Films with (010) faces that contain nitrogen: work function and surface energy

Here we have 14 films with (010) faces that contain nitrogen, and the table gives their work function and surface energy as we calculate them with PBE in GPAW.

| crystal | crystal structure | film | work function (eV) | surface energy (J/m²) |
|---|---|---|---|---|
| Cs4NF(010) | C2/m | 6.8 Å | 2.039 | -0.1 |
| ZrTiCrN3(010) | Imm2 | 4.4 Å | 3.154 | 1.1 |
| Ti2NbN3(010) | Immm | 6.5 Å | 2.872 | 1.3 |
| ZrTi2N3(010) | Immm | 4.4 Å | 2.605 | 1.3 |
| ZrHfTiN3(010) | Imm2 | 6.7 Å | 2.425 | 1.3 |
| HfTi2N3(010) | Immm | 4.4 Å | 2.663 | 1.4 |
| Zr2HfN3(010) | Pmmn | 6.9 Å | 2.189 | 1.4 |
| Zr2HfCN2(010) | Imm2 | 6.9 Å | 2.558 | 1.5 |
| B3PN2(010) | Cm | 4.0 Å | 5.997 | 2.0 |
| ZrTiN(010) | Cmmm | 7.7 Å | 3.356 | 2.4 |
| Y2Sc3AlN6(010) | C2/m | 4.9 Å | 2.889 | 2.5 |
| TaNbCN(010) | Cm | 6.0 Å | 4.183 | 2.8 |
| Nb2WCN2(010) | Amm2 | 4.4 Å | 3.700 | 3.0 |
| Ta2VCN2(010) | Amm2 | 4.5 Å | 4.043 | 3.2 |

If we scan the work function column, B3PN2(010) comes out on top and Cs4NF(010) ends up at the bottom. When the surface energy goes up, the work function mostly goes up with it. Zr2HfCN2(010) breaks this: its surface energy is 1.5 J/m² against 1.1 J/m² for ZrTiCrN3(010), so it has the higher surface energy, yet its work function of 2.558 eV is smaller than the 3.154 eV of ZrTiCrN3(010). Among these crystals, 4 contain hafnium. Their work function averages 2.459 eV, compared with 3.484 eV for the others.